### Computed Young's modulus and transverse speed of sound for crystals of four elements

This table brings together 15 crystals of four elements and reports their Young's modulus and transverse speed of sound, which we compute with SevenNet-0 in SevenNet 0.13.0.

| crystal | structure | Young's modulus (GPa) | transverse speed of sound (km/s) |
|---|---|---|---|
| NiCu2PbS4 | I-4 | 29.2 | 1.38 |
| Rb2CuAuO2 | C2/m | 24.6 | 1.39 |
| Zn2CdCuO4 | Pm | 71.2 | 2.10 |
| HgSnCO | R3m | 106.6 | 2.17 |
| AlGaIn2S6 | Cm | 55.0 | 2.28 |
| Y4BrCl3O4 | I4mm | 51.6 | 2.29 |
| Si3Ge3SnC | Cm | 68.3 | 2.40 |
| MnIn4FeO8 | F-43m | 110.0 | 2.58 |
| Ba3TiTa2O9 | P-3m1 | 203.8 | 3.21 |
| ZrHfGe2O8 | I-4 | 211.9 | 3.36 |
| YTaSi2O8 | I-4 | 217.8 | 3.68 |
| Li2TaNbO6 | R-3 | 200.5 | 3.74 |
| LaAl2BiO6 | P4/mmm | 274.3 | 3.78 |
| LuSc2AlO6 | R3 | 211.6 | 3.81 |
| Mg3ZnS2O2 | Cmmm | 146.4 | 4.11 |

Crystals with a higher transverse speed of sound tend to have a higher Young's modulus as well. Compare Mg3ZnS2O2 with ZrHfGe2O8: the transverse speed of sound of Mg3ZnS2O2, 4.11 km/s, exceeds that of ZrHfGe2O8, 3.36 km/s, yet the Young's modulus of Mg3ZnS2O2, 146.4 GPa, is lower than the 211.9 GPa of ZrHfGe2O8. The comparison of Y4BrCl3O4 with Zn2CdCuO4 gives a further counterexample. Here Y4BrCl3O4 has the higher transverse speed of sound (2.29 km/s against 2.10 km/s), and its Young's modulus nonetheless is lower (51.6 GPa against 71.2 GPa).